### Computed Young's modulus, volume per atom and bulk modulus for crystals of space group Ima2

We calculated the Young's modulus, volume per atom and bulk modulus of 12 crystals of space group Ima2 with MACE-MPA-0, using MACE, and collected the results in the table.

| crystal | Young's modulus (GPa) | volume per atom (Å³) | bulk modulus (GPa) |
|---|---|---|---|
| NbAg3Te3Se | 26.92 | 33.1 | 20 |
| TaNbSi | 279.94 | 16.2 | 244 |
| In2AsP | 64.22 | 28.1 | 61 |
| Hf2TeS3 | 55.06 | 25.4 | 36 |
| Cs2SiAsP | 17.06 | 34.4 | 23 |
| Ta2NbC3 | 158.31 | 12.4 | 259 |
| Al2PN | 133.08 | 15.0 | 112 |
| CoPtB | 145.83 | 10.6 | 256 |
| HfTaSi | 240.33 | 17.4 | 189 |
| FeSiPb | 88.23 | 17.3 | 89 |
| CoNiB | 282.78 | 8.7 | 246 |
| MgZn2HgO4 | 74.11 | 14.4 | 96 |

Compare the bulk modulus and Young's modulus columns: a higher bulk modulus tends to go with a higher Young's modulus. An exception is Ta2NbC3: its bulk modulus is higher than that of TaNbSi (259 GPa against 244 GPa), yet its Young's modulus is lower (158.31 GPa against 279.94 GPa). CoPtB is another exception: its bulk modulus is higher than that of HfTaSi (256 GPa against 189 GPa), yet its Young's modulus is lower (145.83 GPa against 240.33 GPa). The 3 crystals that contain tantalum have a mean Young's modulus of 226.19 GPa, the others one of 98.59 GPa. The highest Young's modulus in the table belongs to CoNiB (282.78 GPa), the lowest to Cs2SiAsP (17.06 GPa).